# The gap between filled and empty levels and change in volume per atom of point defects in crystals that contain oxygen

Using r2SCAN+D4 in the unnamed plane-wave code, I worked out the gap between filled and empty levels and change in volume per atom for 10 point defects in crystals that contain oxygen, and these calculated values make up the table below.

```
crystal    crystal structure                      defect  gap between filled and empty levels (eV)  change in volume (%)
Ag3SO4F                P-43m  Cd-doped, cell of 36 atoms                                      0.00                   0.7
Bi2S2O                  Cmme   I-doped, cell of 30 atoms                                      0.00                   4.0
CdHClO                P6_3mc   N-doped, cell of 32 atoms                                      0.00                   0.4
MgZnH4O4                C2/m  Ga-doped, cell of 40 atoms                                      0.00                   4.8
Mg2SiO4                P-3m1   N-doped, cell of 42 atoms                                      0.00                   0.7
AuO                   P2_1/c   N-doped, cell of 32 atoms                                      0.19                   0.4
InGaZnO4                 R3m  Li-doped, cell of 28 atoms                                      0.24                   0.5
BaCu2O2             I4_1/amd  Ag-doped, cell of 30 atoms                                      1.67                   1.0
AlAgO2                  R-3m  Ga-doped, cell of 28 atoms                                      1.80                   1.2
Mg2BiAsO6               Cmcm   S-doped, cell of 40 atoms                                      3.31                   3.4
```

No clear trend links the gap between filled and empty levels to the change in volume per atom in this set of results.